For 7 crystals with the fluorite structure, the table gives the density, lattice parameter a and minimum direct gap as calculated with SCAN in VASP. The column of mean atomic mass is derived from the formula rather than calculated.

| crystal | density (g/cm³) | a (Å) | minimum direct gap (eV) | mean atomic mass (u) |
|---|---|---|---|---|
| HfO2 | 11.08 | 5.02 | 4.272 | 70 |
| CdF2 | 6.38 | 5.39 | 4.133 | 50 |
| SiO2 | 4.32 | 4.52 | 2.625 | 20 |
| BaH2 | 3.62 | 6.35 | 2.335 | 46 |
| BaCl2 | 3.53 | 7.32 | 6.080 | 69 |
| SrH2 | 2.98 | 5.85 | 3.260 | 30 |
| CaCl2 | 2.47 | 6.68 | 5.353 | 37 |

As a tendency, crystals whose density is higher have a smaller lattice parameter a. The tendency does not hold for HfO2 and SiO2: the density of HfO2 is higher (11.08 g/cm³ against 4.32 g/cm³), but its lattice parameter a, 5.02 Å, is larger than that of SiO2, 4.52 Å. Of the crystals listed, BaCl2 has the largest lattice parameter a, at 7.32 Å, and SiO2 the smallest lattice parameter a, at 4.52 Å.